## Calculated band gap, density and volume per atom for crystals of two elements

We calculate the band gap, density and volume per atom of 10 crystals of two elements with PBEsol+D3, running GPAW, and collect the results in this table. Unlike the other columns, the mean atomic mass follows from the formula rather than from the calculations.

| crystal | structure | band gap (eV) | mean atomic mass (u) | density (g/cm³) | volume per atom (Å³) |
|---|---|---|---|---|---|
| SiC | P6_3mc | 2.1 | 20.05 | 3.221 | 10.3 |
| Al2O3 | R-3c | 6.0 | 20.39 | 3.950 | 8.6 |
| BP | rock salt | 0.0 | 20.89 | 3.560 | 9.7 |
| GaN | wurtzite | 1.8 | 41.87 | 5.944 | 11.7 |
| GaS | rock salt | 0.0 | 50.89 | 4.945 | 17.1 |
| MgSe | wurtzite | 2.6 | 51.64 | 3.384 | 25.3 |
| SiSe2 | Pa-3 | 0.0 | 62.01 | 5.474 | 18.8 |
| AgCl | rock salt | 0.7 | 71.66 | 6.065 | 19.6 |
| ZnTe | wurtzite | 1.5 | 96.49 | 5.936 | 27.0 |
| AgAu | P4/nmm | 0.0 | 152.42 | 15.184 | 16.7 |

The volume per atom ranges from 8.6 Å³ for Al2O3 to 27.0 Å³ for ZnTe. The volume per atom and the mean atomic mass tend to rise together: a larger volume per atom usually comes with a higher mean atomic mass. The tendency does not hold for MgSe and AgAu. Although MgSe has a larger volume per atom (25.3 Å³, against 16.7 Å³ for AgAu), its mean atomic mass of 51.64 u is lower than the 152.42 u of AgAu.